**Crystals that contain aluminium: volumes per atom**

The volumes per atom given here for 15 crystals that contain aluminium are results of LDA calculations carried out with SIESTA. The mean atomic mass column follows directly from the formula, not from the calculations.

| crystal | volume per atom (Å³) | mean atomic mass (u) |
|---|---|---|
| AlIn3 (I4/mmm) | 22.96 | 92.86 |
| Al2B3N5 (C2) | 7.40 | 15.64 |
| AlInSbN (R3m) | 21.08 | 69.39 |
| Al3Cu2Ru (P4/mmm) | 12.70 | 51.52 |
| ScHfV2Al4Sb4 (C222) | 18.23 | 76.69 |
| YAlPd (P-62m) | 18.83 | 74.10 |
| AlIn3SbAs3 (Amm2) | 27.94 | 89.75 |
| ScAlAs2 (P4/mmm) | 18.95 | 55.45 |
| Al2Ga5InTe8 (P3m1) | 29.57 | 96.14 |
| Al2Cu (Cmmm) | 13.84 | 39.17 |
| YSc4AlIn2N8 (C2/m) | 11.42 | 39.84 |
| ZnAlAuO4 (R3m) | 11.05 | 50.48 |
| AlInSe3 (R-3c) | 22.34 | 75.74 |
| Ga3AlN4 (Pmc2_1) | 10.93 | 36.52 |
| Al3CoNiCu (Amm2) | 11.57 | 43.69 |

Crystals with a higher mean atomic mass tend to have a larger volume per atom as well. ScHfV2Al4Sb4 does not follow this tendency. Compared with AlInSbN, it has the higher mean atomic mass (76.69 u against 69.39 u), but the smaller volume per atom (18.23 Å³ against 21.08 Å³). The largest volume per atom in the table is found for Al2Ga5InTe8 (29.57 Å³), the smallest for Al2B3N5 (7.40 Å³).